**Crystals of four elements, calculated maximum zone-centre phonon frequency without LO shift, Poisson's ratio, volume per atom and elastic constant C12**

For 11 crystals of four elements, SevenNet 0.13.0 calculations at the SevenNet-0 level give the maximum zone-centre phonon frequency without LO shift, Poisson's ratio, volume per atom and elastic constant C12 shown below.

```
crystal,structure,"max. phonon at Γ, no LO shift (cm⁻¹)",Poisson's ratio,volume per atom (Å³),C12 (GPa)
SrAgSCl,P4/nmm,243.11,0.403,23.540,24
TiZnCu2Se4,I-42m,289.76,0.380,22.730,52
CsInPb2F6,R3,334.04,0.344,22.868,25
TiAlCoIr,P4mm,351.36,0.388,13.423,196
Ba2TiTaO6,P4/mmm,472.35,0.268,13.740,104
Mg2Zn3Cd2O7,R3m,575.26,0.372,13.608,80
FeSnBi2O6,R3,597.08,0.344,13.976,100
HfTiCN,I-4m2,651.44,0.275,11.124,143
YAl2GaO6,R3,689.33,0.306,10.354,153
NaLaSn2O6,P4/mmm,749.24,0.288,13.639,67
Cs2BaV4O12,P4/mmm,955.65,0.342,20.799,29
```

Of all entries, Cs2BaV4O12 has the highest maximum zone-centre phonon frequency without LO shift (955.65 cm⁻¹) and SrAgSCl the lowest (243.11 cm⁻¹). A higher Poisson's ratio tends to go with a lower maximum zone-centre phonon frequency without LO shift.

Against this tendency, the Poisson's ratio of Cs2BaV4O12 exceeds that of Ba2TiTaO6 (0.342 against 0.268), while its maximum zone-centre phonon frequency without LO shift is higher: 955.65 cm⁻¹ against 472.35 cm⁻¹. The Poisson's ratio of FeSnBi2O6 (0.344) is close to that of Cs2BaV4O12 (0.342). Their maximum zone-centre phonon frequencies without LO shift, 597.08 cm⁻¹ and 955.65 cm⁻¹, are not.